Using MACE with MACE-MPA-0, the minimum optical phonon frequency and Young's modulus were calculated for 12 crystals of two elements. The table below shows what came out.

| crystal | structure | min. optical phonon at Γ (cm⁻¹) | Young's modulus (GPa) |
|---|---|---|---|
| Ir5Re3 | Pmm2 | 79.0 | 507 |
| PtRu7 | P-6m2 | 59.3 | 464 |
| Fe4C | Pm-3m | 169.2 | 270 |
| TiC | P6_3/mmc | 270.2 | 242 |
| SnO2 | rutile | 112.5 | 218 |
| Pd4Mo | I4/m | 103.8 | 208 |
| Cu2Mo | P6/mmm | 84.8 | 206 |
| AgW3 | P2/m | 48.5 | 181 |
| FePd3 | I4/mmm | 130.3 | 175 |
| V7Cu | I4/mmm | 120.7 | 126 |
| Al5Co | P2/m | 77.6 | 92 |
| Al7Co | Pmmm | 70.0 | 82 |

It is natural to ask whether the minimum optical phonon frequency and the Young's modulus are linked. For the crystals in this table, there is no clear sign that they are. The minimum optical phonon frequency spans a range from 48.5 cm⁻¹ for AgW3 up to 270.2 cm⁻¹ for TiC. These are the lowest and highest values in the table. Looking only at the minimum optical phonon frequency, we could hardly tell Ir5Re3 (79.0 cm⁻¹) from Al5Co (77.6 cm⁻¹). Their Young's modulus, however, is clearly different, with 507 GPa for Ir5Re3 and 92 GPa for Al5Co.